## Crystals of space group P-4m2: entropy at 298 K and basal-plane lattice thermal conductivity at 300 K

In this section I turn to 12 crystals of space group P-4m2. Their entropy at 298 K and basal-plane lattice thermal conductivity at 300 K, as listed below, come from calculations with PBEsol that I carried out in VASP 6.6.1.

| crystal | entropy at 298 K (J/(K·mol of atoms)) | basal-plane lattice thermal conductivity at 300 K (W/(m K)) |
|---|---|---|
| InBN2 | 13.78 | 41.77 |
| Si7Sn | 22.58 | 42.25 |
| AlGa2InP4 | 26.60 | 35.66 |
| Li2Zn2AsP | 27.11 | 5.90 |
| ZnBeSe2 | 28.88 | 24.64 |
| AlGa2InAs4 | 33.33 | 18.81 |
| Zn2TeS | 35.61 | 12.74 |
| In2AsP | 35.69 | 37.57 |
| GaInAs2 | 36.28 | 18.15 |
| In2SbAs | 42.01 | 11.08 |
| HgZnTe2 | 47.13 | 2.75 |
| HgCdTe2 | 50.30 | 2.00 |

There is a tendency, though not a strict one, for the basal-plane lattice thermal conductivity at 300 K to decrease as the entropy at 298 K increases. A counterexample: In2AsP (entropy at 298 K 35.69 J/(K·mol of atoms), basal-plane lattice thermal conductivity at 300 K 37.57 W/(m K)) and Li2Zn2AsP (entropy at 298 K 27.11 J/(K·mol of atoms), basal-plane lattice thermal conductivity at 300 K 5.90 W/(m K)). The entropy at 298 K of In2AsP is higher, yet its basal-plane lattice thermal conductivity at 300 K is higher. Of the crystals in the table, HgCdTe2 has the highest entropy at 298 K, 50.30 J/(K·mol of atoms), and InBN2 the lowest, 13.78 J/(K·mol of atoms). The 3 crystals that contain tellurium have a mean entropy at 298 K of 44.35 J/(K·mol of atoms), the others one of 29.58 J/(K·mol of atoms).